Calculated maximum atomic spin moment and gap between filled and empty levels of point defects in crystals that contain nitrogen

Listed below are 13 point defects in crystals that contain nitrogen with their maximum atomic spin moment and gap between filled and empty levels. The values were calculated in CP2K at the PBE level. The calculations used structures previously relaxed with r2SCAN.

| crystal | crystal structure | defect | max. spin moment of an atom (μB) | gap between filled and empty levels (eV) |
|---|---|---|---|---|
| Sr6AlGaN6 | P-6 | Si-doped, cell of 28 atoms | 0.60 | 0.00 |
| ScInN2 | P3m1 | C-doped, cell of 36 atoms | 0.64 | 0.40 |
| ScGa5N6 | R3 | N interstitial, cell of 25 atoms | 0.67 | 0.37 |
| YScAl4N6 | Cm | C-doped, cell of 36 atoms | 0.67 | 0.61 |
| BaSi6N8 | Imm2 | 12.5% C | 0.68 | 0.15 |
| Si2GeN4 | Imma | Si vacancy (4-fold site), cell of 55 atoms | 0.71 | 0.00 |
| Si3N4 | I-43d | Si vacancy, cell of 27 atoms | 0.74 | 0.00 |
| Mg2SiGeN4 | Pc | C-doped, cell of 32 atoms | 0.78 | 0.89 |
| Si3Ge3N8 | R3 | C-doped, cell of 28 atoms | 0.79 | 1.04 |
| Ge2SiN4 | I-42d | Ge vacancy, cell of 27 atoms | 0.79 | 0.00 |
| AlIn5N6 | P3m1 | In vacancy (site 1 of 5), cell of 35 atoms | 0.85 | 0.00 |
| Ge3N4 | P31c | Ge vacancy (site 2 of 2), cell of 27 atoms | 0.94 | 0.00 |
| GaN | wurtzite | Fe-doped, cell of 48 atoms | 3.98 | 1.29 |

Within this table, no clear connection was found between the gap between filled and empty levels of a crystal and its maximum atomic spin moment.